Using ABINIT, the densities were calculated at the PW91 level for 8 crystals that contain sodium, and the values are summarised in the following table. The mean atomic mass is not a calculated quantity but follows directly from the chemical formula.

```
crystal	density (g/cm³)	mean atomic mass (u)
NaLiH2 (P4/mmm)	1.15	7.99
NaLi3H4 (Pm-3m)	1.00	5.98
NaH (rock salt)	1.39	12.00
Na3LiH4 (Pm-3m)	1.28	9.99
Na6BiP (R-3m)	3.08	47.24
Na3SI (R3m)	2.50	45.59
NaCuCl2 (P4/mmm)	3.35	39.36
Na3SI (Pm-3m)	2.50	45.59
```

Broadly speaking, the density follows the mean atomic mass: where one is higher, the other is usually higher. Na3SI (R3m) and NaCuCl2 depart from this pattern: with 45.59 u against 39.36 u, Na3SI (R3m) has the higher mean atomic mass, yet its density of 2.50 g/cm³ is lower than the 3.35 g/cm³ found for NaCuCl2. The volume per atom of Na3SI (R3m), 30.32 Å³, exceeds that of NaCuCl2, 19.52 Å³, by enough to outweigh its heavier atoms, so Na3SI (R3m) is the less dense crystal. At 3.35 g/cm³, the density of NaCuCl2 is the highest in the set. The lowest value, 1.00 g/cm³, belongs to NaLi3H4. Of the crystals in the table, 4 contain hydrogen. Their mean density is 1.21 g/cm³, whereas the remaining crystals average 2.86 g/cm³.